The table lists shear modulus, longitudinal speed of sound and transverse speed of sound for 12 crystals that contain sulfur, calculated at the PET-OMat-S level with UPET 0.3.1.

<table>
<tr><th>crystal</th><th>structure</th><th>shear modulus (GPa)</th><th>longitudinal speed of sound (km/s)</th><th>transverse speed of sound (km/s)</th></tr>
<tr><td>Cd3HgSe2S2</td><td>Pm</td><td>15.4</td><td>3.494</td><td>1.66</td></tr>
<tr><td>ZnCd7Te4Se2S2</td><td>Pm</td><td>15.3</td><td>3.414</td><td>1.70</td></tr>
<tr><td>Cd2SeS</td><td>P3m1</td><td>16.1</td><td>3.751</td><td>1.80</td></tr>
<tr><td>Sn4Te2SeS</td><td>P2/m</td><td>22.1</td><td>3.574</td><td>1.93</td></tr>
<tr><td>ZnHgS2</td><td>Cm</td><td>22.4</td><td>3.864</td><td>1.95</td></tr>
<tr><td>Sn4Te2SeS5</td><td>Cm</td><td>18.7</td><td>3.476</td><td>1.96</td></tr>
<tr><td>Cd4Te2SeS</td><td>P4/mmm</td><td>25.4</td><td>3.642</td><td>1.97</td></tr>
<tr><td>MgCdSeS</td><td>Pmm2</td><td>16.6</td><td>4.270</td><td>2.07</td></tr>
<tr><td>AlCdSbS</td><td>R3m</td><td>22.1</td><td>4.217</td><td>2.26</td></tr>
<tr><td>Sn4Se3S5</td><td>Cm</td><td>24.3</td><td>3.766</td><td>2.27</td></tr>
<tr><td>Li8Te3S</td><td>Pm-3m</td><td>18.8</td><td>4.213</td><td>2.46</td></tr>
<tr><td>HfS2</td><td>Pca2_1</td><td>43.5</td><td>4.809</td><td>2.54</td></tr>
</table>

Among these crystals, HfS2 shows the highest longitudinal speed of sound and ZnCd7Te4Se2S2 the lowest, with 4.809 km/s and 3.414 km/s. A higher transverse speed of sound tends to go with a higher longitudinal speed of sound.

Compared with Cd2SeS, Sn4Te2SeS5 has a higher transverse speed of sound, 1.96 km/s against 1.80 km/s, but a lower longitudinal speed of sound, 3.476 km/s against 3.751 km/s. Cd4Te2SeS and ZnHgS2 also deviate, since Cd4Te2SeS has the higher transverse speed of sound (1.97 km/s vs. 1.95 km/s) but the lower longitudinal speed of sound (3.642 km/s vs. 3.864 km/s). Averaged over the 8 crystals that contain selenium, the longitudinal speed of sound is 3.673 km/s. The remaining crystals average 4.276 km/s.